## Calculated minimum direct gap, ionisation energy, electron affinity and mean nearest-neighbour distance of films with (11-20) faces that contain antimony

This table covers 9 films with (11-20) faces that contain antimony. For each crystal it gives the minimum direct gap, ionisation energy, electron affinity and mean nearest-neighbour distance. The values come from calculations with PBE, run in the unnamed plane-wave code.

\begin{tabular}{lrrrrrr}
\hline
crystal & crystal structure & film & minimum direct gap (eV) & ionisation energy (eV) & electron affinity (eV) & mean nearest-neighbour distance (Å) \\
\hline
Al2Ga2InSb5(11-20) & R3m & 6.7 Å & 0.4 & 4.728 & 4.6 & 2.70 \\
Ga2In2SbAsN2(11-20) & – & 7 Å, Sb at the surface & 0.4 & 4.448 & 4.2 & 2.19 \\
GaInSb2(11-20) & R3m & 6.8 Å & 0.5 & 4.609 & 4.4 & 2.73 \\
AlInSbAs(11-20) & P3m1 & 13.0 Å & 0.7 & 4.891 & 4.2 & 2.57 \\
AlIn4Sb3N2(11-20) & R3m & 4.1 Å & 1.1 & 4.970 & 3.9 & 2.34 \\
Ga2SbP(11-20) & R3m & 4.1 Å & 1.6 & 5.192 & 3.7 & 2.40 \\
CaSb2O6(11-20) & P-31m & 5.3 Å & 2.1 & 6.881 & 4.8 & 1.97 \\
KSbO3(11-20) & R-3 & 5.5 Å & 2.4 & 6.090 & 3.7 & 2.07 \\
BaSb2O6(11-20) & P-31m & 5.4 Å & 2.5 & 6.227 & 3.7 & 2.00 \\
\hline
\end{tabular}

The table shows a tendency. The minimum direct gap mostly grows with the ionisation energy. Al2Ga2InSb5(11-20) and GaInSb2(11-20) form an exception. Al2Ga2InSb5(11-20) has the higher ionisation energy of the two, with 4.728 eV against 4.609 eV. Its minimum direct gap, however, is smaller, with 0.4 eV against 0.5 eV.